### Table of effective electron mass and band gap for crystals that contain tin

We computed the effective electron mass and band gap of 9 crystals that contain tin at the PBE level in VASP 6.6.1, and the table gathers the values. The mean atomic mass needs no calculation beyond the formula of each crystal.

| crystal | structure | electron mass (mₑ) | mean atomic mass (u) | band gap (eV) |
|---|---|---|---|---|
| Ge4SnTe4S | R3m | 0.277 | 95.17 | 0.576 |
| CsSnICl2 | P4/mmm | 0.100 | 89.88 | 0.512 |
| Ba2SrHf4SnO12 | I4/mmm | 0.956 | 69.35 | 3.462 |
| SrSn2PbO6 | I4mm | 0.218 | 62.82 | 0.913 |
| Ba3SrSn4O12 | P-42m | 0.264 | 58.32 | 0.979 |
| BaSrZrSnO6 | I-4 | 0.483 | 53.09 | 3.755 |
| SiGeSn2N4 | Pma2 | 0.308 | 49.27 | 0.827 |
| TiSn3O8 | I-42m | 0.336 | 44.33 | 1.706 |
| Al2SnO5 | P-1 | 0.344 | 31.58 | 2.240 |

Crystals with a larger band gap tend to have a larger effective electron mass as well, though not necessarily without exceptions. One exception is given by SrSn2PbO6 and Ge4SnTe4S: the band gap is larger for SrSn2PbO6 (0.913 eV) than for Ge4SnTe4S (0.576 eV), while the effective electron mass is smaller for SrSn2PbO6 (0.218 mₑ) than for Ge4SnTe4S (0.277 mₑ). Looking at the band gap, the largest value belongs to BaSrZrSnO6 (3.755 eV) and the smallest to CsSnICl2 (0.512 eV). Of the crystals listed, 3 contain barium. Their band gap averages 2.732 eV, against 1.129 eV for the remaining ones.